Electron affinity, minimum direct gap and ionisation energy of selected films that contain nitrogen

Here are electron affinity, minimum direct gap and ionisation energy of 11 films that contain nitrogen. Every number comes from a TPSS calculation in VASP. The structures had been relaxed with r2SCAN beforehand.

\begin{tabular}{lrrrrr}
\hline
crystal & crystal structure & film & electron affinity (eV) & minimum direct gap (eV) & ionisation energy (eV) \\
\hline
Ge3N4(0001) & P6\_3/m & 4.6 Å & 5.5 & 0.6 & 6.1 \\
InN(110) & zinc blende & 5.4 Å & 4.4 & 0.8 & 5.1 \\
Sc5InN6(100) & C2/m & 9.6 Å & 2.7 & 0.8 & 3.3 \\
CaLiN(010) & Pnma & 7.3 Å & 2.1 & 1.0 & 2.9 \\
TaNO(001) & P2\_1/c & 7.7 Å & 4.8 & 2.1 & 6.8 \\
ScAlN2(11-20) & P3m1 & 10.0 Å & 1.8 & 2.3 & 4.1 \\
GaAlN2(100) & Pca2\_1 & 13.6 Å & 3.3 & 2.4 & 5.6 \\
AlBN2(11-20) & P3m1 & 7.1 Å & 2.2 & 2.7 & 4.9 \\
Hf2N2O(101) & I4/mmm & 11.2 Å & 2.5 & 2.8 & 4.9 \\
H4BrN(110) & P-43m & 8.4 Å & 1.6 & 4.0 & 5.6 \\
CsCSN(100) & Pnma & 8.2 Å & 1.1 & 4.4 & 5.5 \\
\hline
\end{tabular}

Of all entries, CsCSN(100) has the largest minimum direct gap, at 4.4 eV. Ge3N4(0001) has the smallest, at 0.6 eV. Sorting by electron affinity roughly reverses the order by minimum direct gap, with a larger electron affinity usually meaning a smaller minimum direct gap. The tendency breaks for GaAlN2(100) and CaLiN(010). Although the electron affinity of GaAlN2(100) (3.3 eV) is larger than that of CaLiN(010) (2.1 eV), the minimum direct gap of GaAlN2(100) (2.4 eV) is larger than that of CaLiN(010) (1.0 eV).